# Maximum zone-centre phonon frequency without LO shift, Young's modulus and bulk modulus across crystals of space group C2/m that contain cobalt

The table below lists maximum zone-centre phonon frequency without LO shift, Young's modulus and bulk modulus for 15 crystals of space group C2/m that contain cobalt. All values are calculated, using MEAM in LAMMPS.

<table>
<tr><th>crystal</th><th>max. phonon at Γ, no LO shift (cm⁻¹)</th><th>Young's modulus (GPa)</th><th>bulk modulus (GPa)</th></tr>
<tr><td>Co3Pd</td><td>323.76</td><td>338</td><td>268</td></tr>
<tr><td>FeCo3</td><td>315.86</td><td>203</td><td>208</td></tr>
<tr><td>CoNi4</td><td>312.19</td><td>241</td><td>199</td></tr>
<tr><td>MnCoNi6</td><td>309.45</td><td>213</td><td>188</td></tr>
<tr><td>Co3Ni2</td><td>307.46</td><td>227</td><td>201</td></tr>
<tr><td>Fe3CoNi8</td><td>307.40</td><td>240</td><td>190</td></tr>
<tr><td>MnFe2CoNi8</td><td>307.17</td><td>218</td><td>185</td></tr>
<tr><td>CoNi2</td><td>304.99</td><td>242</td><td>208</td></tr>
<tr><td>Fe6Co</td><td>296.89</td><td>212</td><td>185</td></tr>
<tr><td>Fe5Co2</td><td>292.57</td><td>215</td><td>192</td></tr>
<tr><td>FeCoNi</td><td>288.55</td><td>209</td><td>202</td></tr>
<tr><td>MnFe2Co2</td><td>287.06</td><td>137</td><td>190</td></tr>
<tr><td>MnCo3</td><td>261.46</td><td>192</td><td>187</td></tr>
<tr><td>Co2Cu</td><td>252.62</td><td>184</td><td>172</td></tr>
<tr><td>CoPt</td><td>227.62</td><td>191</td><td>229</td></tr>
</table>

There is a rough trend. A higher Young's modulus mostly comes with a higher maximum zone-centre phonon frequency without LO shift. FeCo3 and CoNi2 are a counterexample. With 242 GPa against 203 GPa, CoNi2 has the higher Young's modulus. But its maximum zone-centre phonon frequency without LO shift is lower: 304.99 cm⁻¹, against 315.86 cm⁻¹ for FeCo3. I split the table. The 7 crystals that contain nickel average 305.32 cm⁻¹ in maximum zone-centre phonon frequency without LO shift. The remaining ones average 282.23 cm⁻¹. Co3Pd has the highest maximum zone-centre phonon frequency without LO shift, at 323.76 cm⁻¹. CoPt has the lowest, at 227.62 cm⁻¹.